## Table of densities for crystals that contain lead

The table lists the densities of 14 crystals that contain lead, calculated with PBEsol in the unnamed code. The mean atomic mass comes from the formula alone, not from the calculations.

| crystal | structure | density (g/cm³) | mean atomic mass (u) |
|---|---|---|---|
| EuPb3 | P4/mmm | 11.2 | 193.39 |
| SiPb9 | R3m | 8.1 | 189.29 |
| PbTe | zinc blende | 5.9 | 167.40 |
| HgSnPb2Te4 | I4/mmm | 8.3 | 155.51 |
| K4AuPd3Pb4 | C222 | 8.1 | 125.12 |
| Li4AuPd3Pb4 | C222 | 9.3 | 114.40 |
| Sn3PbSeS3 | P4/mmm | 6.2 | 92.31 |
| PbF2 | fluorite | 7.9 | 81.73 |
| Cd4PbS5 | C2/m | 6.5 | 81.71 |
| SrAl3Ge3Pb2H3 | R3 | 6.0 | 66.99 |
| Si4Pb | I-4m2 | 4.6 | 63.91 |
| SrCu4PbO4 | I-4m2 | 7.0 | 61.30 |
| Si4Ge2PbC3 | P3m1 | 5.6 | 50.08 |
| Si7PbC8 | P3m1 | 4.6 | 31.24 |

In most cases, a crystal whose mean atomic mass is higher also has a higher density. An exception: PbTe, with a higher mean atomic mass than PbF2 (167.40 u against 81.73 u), has a density of 5.9 g/cm³, which is lower than the 7.9 g/cm³ of PbF2. Why is PbTe less dense than PbF2 despite its heavier atoms? Its volume per atom is 46.77 Å³, that of PbF2 is 17.10 Å³. As density is the ratio of mean atomic mass to volume per atom, the larger volume per atom of PbTe explains the result. SiPb9 and Li4AuPd3Pb4 deviate too: the higher mean atomic mass belongs to SiPb9 (189.29 u, against 114.40 u for Li4AuPd3Pb4), but so does the lower density (8.1 g/cm³, against 9.3 g/cm³). Density equals mean atomic mass over volume per atom. For SiPb9 the mean atomic mass is larger than for Li4AuPd3Pb4, but the volume per atom is also larger, 38.83 Å³ against 20.36 Å³, and by a greater factor. Hence SiPb9 is the less dense crystal. The 4 crystals that contain silicon have a mean density of 5.7 g/cm³. The others have a mean of 7.6 g/cm³.